### Calculated electron affinity and ionisation energy of films with (0001) faces

For this entry we calculated the electron affinity and ionisation energy of 7 films with (0001) faces, using PBE as implemented in CP2K. Keep in mind that the geometries were taken from a PBEsol relaxation done beforehand.

| crystal | crystal structure | film | electron affinity (eV) | ionisation energy (eV) |
|---|---|---|---|---|
| Sn3N4(0001) | P6_3/m | 3.4 Å | 5.1 | 6.3 |
| Ge2Sn2H(0001) | – | 14 Å, H-capped, H at the surface | 4.5 | 4.5 |
| Ge(0001) | P6_3/mmc | 19.7 Å, H-capped | 4.1 | 4.2 |
| Na3Sb(0001) | P6_3/mmc | 18.9 Å | 2.3 | 2.9 |
| MgTiO3(0001) | R-3 | 9.2 Å | 2.2 | 5.9 |
| Li3Bi(0001) | P6_3/mmc | 8.5 Å | 2.1 | 3.0 |
| TiNiO3(0001) | R-3 | 4.5 Å | 2.0 | 2.0 |

The electron affinity ranges from 2.0 eV for TiNiO3(0001) up to 5.1 eV for Sn3N4(0001). The ionisation energy and the electron affinity mostly rise together here, with a few crystals out of step. An exception to watch for is MgTiO3(0001). Its ionisation energy of 5.9 eV is above the 4.2 eV of Ge(0001), and still its electron affinity (2.2 eV) is smaller than that of Ge(0001) (4.1 eV).